Crystals that contain antimony: Young's modulus and mean nearest-neighbour distance

For 7 crystals that contain antimony I calculated the Young's modulus and mean nearest-neighbour distance with PET-OMat-S+D3(BJ), using UPET. The results are in the table below.

```
crystal      structure  Young's modulus (GPa)  mean nearest-neighbour distance (Å)
RbMgSb          P4/nmm                  34.08                                3.172
Sb2S3            P-3m1                  43.39                                2.703
BiSbSe2           P3m1                  47.24                                2.889
Sb2S3             R-3m                  50.99                                2.703
Al5Ga3Sb8           Cm                  72.61                                2.659
Ga5InSb3As3       P3m1                  75.69                                2.549
Al2GaSb2P         P3m1                  80.32                                2.506
```

The largest mean nearest-neighbour distance in the table belongs to RbMgSb (3.172 Å), the smallest to Al2GaSb2P (2.506 Å). Sorting by Young's modulus puts the crystals roughly, but not exactly, in order of falling mean nearest-neighbour distance. One case against the trend: for BiSbSe2 the Young's modulus is 47.24 GPa and the mean nearest-neighbour distance is 2.889 Å, for Sb2S3 (P-3m1) the Young's modulus is 43.39 GPa and the mean nearest-neighbour distance is 2.703 Å. The higher Young's modulus here comes with the larger mean nearest-neighbour distance.